Below are 7 crystals of space group Imm2 that contain sulfur with their band gap and volume per atom, as calculated in the unnamed code with r2SCAN+SOC.

```
crystal    band gap (eV)  volume per atom (Å³)
Hg3SeS2             0.00                  26.9
In2S3               1.24                  26.8
Cd3SeS2             1.26                  26.5
Be4HgSe4S           2.02                  18.6
Zn3SeS2             2.27                  20.6
Be4CdSe4S           2.79                  18.6
Mg3SeS2             3.57                  23.8
```

- Of all crystals in the table, Mg3SeS2 has the largest band gap (3.57 eV) and Hg3SeS2 the smallest band gap (0.00 eV).
- There is a rough trend that the band gap is smaller where the volume per atom is larger.
- The trend breaks for Mg3SeS2 and Be4HgSe4S. Mg3SeS2 has a volume per atom of 23.8 Å³ and Be4HgSe4S one of 18.6 Å³, yet the band gap is 3.57 eV for Mg3SeS2 and 2.02 eV for Be4HgSe4S, so larger for Mg3SeS2.
- The band gap decreases steadily as we step down the group: Zn3SeS2 2.27 eV, Cd3SeS2 1.26 eV, Hg3SeS2 0.00 eV.